The table below lists the mean nearest-neighbour distance, ionisation energy and minimum direct gap of 11 films that contain tellurium, all calculated with PBEsol in Quantum ESPRESSO.

```
crystal             crystal structure                    film  mean nearest-neighbour distance (Å)  ionisation energy (eV)  minimum direct gap (eV)
SrTe(110)                   rock salt                   7.0 Å                               3.2537                   3.790                     0.96
Zn5Te3Se2(11-20)                  R3m                   4.2 Å                               2.4657                   5.506                     2.38
Hg3Te2Se(11-20)                  P3m1                   6.8 Å                               2.6996                   5.003                     0.67
CdHgTeSe(11-20)                  P3m1                   6.7 Å                               2.6451                   5.493                     1.26
Zn2TeSe(11-20)                   P3m1                  10.3 Å                               2.4539                   5.356                     1.64
HgTe(110)                 zinc blende                  13.8 Å                               2.7723                   4.826                     0.27
SnPb4TeSe4(11-20)                 R3m                   6.5 Å                               2.7719                   4.473                     0.53
Cd2Hg2Te3Se(11-20)               P3m1                  11.3 Å                               2.7214                   5.220                     0.80
Zn2Cd2Te3Se(11-20)                  –  9 Å, Se at the surface                               2.5637                   5.386                     1.44
BaTe(110)                   rock salt                  19.7 Å                               3.4106                   3.971                     1.24
ZnCdTe2(11-20)                      –  9 Å, Te at the surface                               2.6466                   5.259                     1.59
```

The minimum direct gap is largest for Zn5Te3Se2(11-20), at 2.38 eV, and smallest for HgTe(110), at 0.27 eV. If you plot the mean nearest-neighbour distance against the minimum direct gap, most points follow a falling trend, so a larger minimum direct gap usually means a smaller mean nearest-neighbour distance. You can see an exception in BaTe(110) and Hg3Te2Se(11-20): BaTe(110) has the larger minimum direct gap of the two, 1.24 eV compared with 0.67 eV, and still its mean nearest-neighbour distance (3.4106 Å) is larger than that of Hg3Te2Se(11-20) (2.6996 Å). CdHgTeSe(11-20) and BaTe(110) have nearly equal minimum direct gaps, 1.26 eV and 1.24 eV, yet quite different mean nearest-neighbour distances, 2.6451 Å and 3.4106 Å.